# Maximum atomic spin moment and gap between filled and empty levels of point defects in crystals that contain oxygen

For 10 point defects in crystals that contain oxygen we calculated the maximum atomic spin moment and gap between filled and empty levels with LDA+U, using VASP. The results are collected in the table below. The structures used here were first relaxed with PBEsol. The tabulated values were then calculated on those fixed structures.

```json
[
  {"crystal": "Al2CoO4", "crystal structure": "spinel", "defect": "Zn-doped, cell of 28 atoms", "max. spin moment of an atom (μB)": 2.6, "gap between filled and empty levels (eV)": 2.7},
  {"crystal": "Ba4Ta2O9", "crystal structure": "P6_3/m", "defect": "Mo-doped, cell of 30 atoms", "max. spin moment of an atom (μB)": 0.8, "gap between filled and empty levels (eV)": 1.5},
  {"crystal": "VBO4", "crystal structure": "I-4", "defect": "F-doped, cell of 24 atoms", "max. spin moment of an atom (μB)": 0.9, "gap between filled and empty levels (eV)": 1.3},
  {"crystal": "MnCuO2", "crystal structure": "P-1", "defect": "Ag-doped, cell of 32 atoms", "max. spin moment of an atom (μB)": 3.7, "gap between filled and empty levels (eV)": 1.2},
  {"crystal": "Ta2NbVO10", "crystal structure": "Pm", "defect": "5% N", "max. spin moment of an atom (μB)": 0.5, "gap between filled and empty levels (eV)": 0.7},
  {"crystal": "TiGeN2O", "crystal structure": "Cm", "defect": "8.33% C", "max. spin moment of an atom (μB)": 0.3, "gap between filled and empty levels (eV)": 0.3},
  {"crystal": "LuAlGa2O6", "crystal structure": "R3", "defect": "Zn-doped, cell of 40 atoms", "max. spin moment of an atom (μB)": 0.1, "gap between filled and empty levels (eV)": 0.0},
  {"crystal": "WO3", "crystal structure": "P4/ncc", "defect": "25% Ce", "max. spin moment of an atom (μB)": 0.0, "gap between filled and empty levels (eV)": 0.0},
  {"crystal": "Li2CrO4", "crystal structure": "Cmcm", "defect": "Li interstitial, cell of 29 atoms", "max. spin moment of an atom (μB)": 0.7, "gap between filled and empty levels (eV)": 0.0},
  {"crystal": "LiNbO3", "crystal structure": "R3c", "defect": "Ti-doped, cell of 40 atoms", "max. spin moment of an atom (μB)": 0.1, "gap between filled and empty levels (eV)": 0.0}
]
```

Of the crystals listed, Ag-doped MnCuO2 has the largest maximum atomic spin moment (3.7 μB) and WO3 with 25% Ce has the smallest maximum atomic spin moment (0.0 μB). Sorting by gap between filled and empty levels and by maximum atomic spin moment gives broadly similar orders, since crystals with a larger gap between filled and empty levels tend to have a larger maximum atomic spin moment. A counterexample: Mo-doped Ba4Ta2O9 (gap between filled and empty levels 1.5 eV, maximum atomic spin moment 0.8 μB) and Ag-doped MnCuO2 (gap between filled and empty levels 1.2 eV, maximum atomic spin moment 3.7 μB). The gap between filled and empty levels of Mo-doped Ba4Ta2O9 is larger, yet its maximum atomic spin moment is smaller.